Mean nearest-neighbour distance, c-axis product of resistivity and mean free path and Fermi velocity for a set of crystals of space group P-6m2

Below are the mean nearest-neighbour distance, c-axis product of resistivity and mean free path and Fermi velocity of 8 crystals of space group P-6m2. The values come from PBEsol calculations done in VASP, not from measurement.

| crystal | mean nearest-neighbour distance (Å) | c-axis product of resistivity and mean free path (×10⁻¹⁶ Ω m²) | mean Fermi velocity (×10⁵ m/s) |
|---|---|---|---|
| Ag3Ir | 2.7657 | 15.1 | 4.9 |
| Pt3Ir | 2.7340 | 6.5 | 3.1 |
| Ir3Mo | 2.6954 | 8.6 | 4.7 |
| FeNiPt2 | 2.6277 | 20.0 | 3.1 |
| InCu2Sn | 2.5868 | 11.3 | 10.9 |
| Nb2AsP | 2.5447 | 32.2 | 3.1 |
| Co2NiCu | 2.4381 | 9.3 | 3.2 |
| AlNi3 | 2.4342 | 11.3 | 2.2 |

Sorting by the c-axis product of resistivity and mean free path does not put the mean nearest-neighbour distance in any recognisable order here. Nb2AsP has the largest c-axis product of resistivity and mean free path in the table, 32.2 ×10⁻¹⁶ Ω m², and Pt3Ir the smallest, 6.5 ×10⁻¹⁶ Ω m².